Computed volume per atom and density of crystals of space group I4mm

In this experiment 17 crystals of space group I4mm were calculated with PBE in the unnamed plane-wave code, and their volume per atom and density are set out below. The mean atomic mass is fixed by the composition and is not an outcome of the calculations.

| crystal | volume per atom (Å³) | density (g/cm³) | mean atomic mass (u) |
|---|---|---|---|
| Mg2BeS3 | 20.4 | 2.091 | 26 |
| Al | 16.9 | 2.647 | 27 |
| KTaO3 | 17.9 | 4.976 | 54 |
| TaAl4 | 22.5 | 4.257 | 58 |
| La2SnO4 | 17.4 | 6.265 | 66 |
| AlGaOs | 14.2 | 11.164 | 96 |
| SnSe | 28.0 | 5.860 | 99 |
| ZrWSi | 17.2 | 9.740 | 101 |
| IrP | 15.0 | 12.376 | 112 |
| InSb | 29.1 | 6.754 | 118 |
| PbS | 27.1 | 7.322 | 120 |
| SnTe | 32.9 | 6.211 | 123 |
| Bi2Se3 | 32.4 | 6.721 | 131 |
| InBi3O | 28.3 | 8.898 | 152 |
| ZrHfAu | 21.0 | 12.301 | 156 |
| ZnTl2 | 28.8 | 9.114 | 158 |
| OsTe | 20.4 | 12.926 | 159 |

Of the crystals in the table, OsTe has the highest density, at 12.926 g/cm³, and Mg2BeS3 the lowest, at 2.091 g/cm³. Sorting the table by density shows the mean atomic mass increasing for the most part. AlGaOs and SnTe do not fit the pattern. With 11.164 g/cm³, AlGaOs has a higher density than SnTe with 6.211 g/cm³, yet the mean atomic mass of AlGaOs (96 u) is lower than that of SnTe (123 u). Although its atoms are heavier, SnTe is the less dense of the two because they take up more room, with a volume per atom of 32.9 Å³ against 14.2 Å³ for AlGaOs. Another exception is found for ZrWSi and Bi2Se3. The density of ZrWSi (9.740 g/cm³) is higher than that of Bi2Se3 (6.721 g/cm³), whereas the mean atomic mass of ZrWSi, at 101 u, is lower than the 131 u obtained for Bi2Se3. The volume per atom of Bi2Se3 is 32.4 Å³, while that of ZrWSi is 17.2 Å³. This difference outweighs the heavier atoms of Bi2Se3 and makes it the less dense crystal. La2SnO4 and SnTe are close in density, at 6.265 g/cm³ and 6.211 g/cm³, yet distinctly apart in mean atomic mass, at 66 u and 123 u.